**Crystals that contain carbon: calculated density and mean nearest-neighbour distance**

Listed here are 11 crystals that contain carbon together with their density and mean nearest-neighbour distance, as calculated in GPAW at the PBE level. The mean atomic mass is not a calculated result but follows directly from the formula.

| crystal | structure | density (g/cm³) | mean atomic mass (u) | mean nearest-neighbour distance (Å) |
|---|---|---|---|---|
| CO2 | Pna2_1 | 3.12 | 14.67 | 1.39 |
| Cu6B2C3O3 | Pmm2 | 5.41 | 34.78 | 1.72 |
| SiGeC | C2/m | 4.25 | 37.58 | 1.85 |
| Si7C5 | P3m1 | 3.02 | 21.39 | 1.89 |
| NaC | Immm | 1.62 | 17.50 | 1.93 |
| NbSbC2 | P6_3mc | 4.95 | 59.67 | 2.11 |
| ZrNb2C3 | P-3m1 | 7.37 | 52.18 | 2.26 |
| Si14GeC | Pm | 2.58 | 29.86 | 2.26 |
| Ge7C | Amm2 | 5.18 | 65.05 | 2.27 |
| TaNbC2 | Pmm2 | 10.66 | 74.47 | 2.27 |
| ZnCo2C | Heusler | 8.24 | 48.81 | 2.34 |

The mean atomic mass and the mean nearest-neighbour distance tend to go up and down together across the table. NaC does not follow this pattern: its mean nearest-neighbour distance is larger than that of Cu6B2C3O3 (1.93 Å against 1.72 Å), yet its mean atomic mass is lower (17.50 u against 34.78 u). Si14GeC and TaNbC2 are well matched in mean nearest-neighbour distance (2.26 Å, 2.27 Å) yet far apart in mean atomic mass (29.86 u, 74.47 u).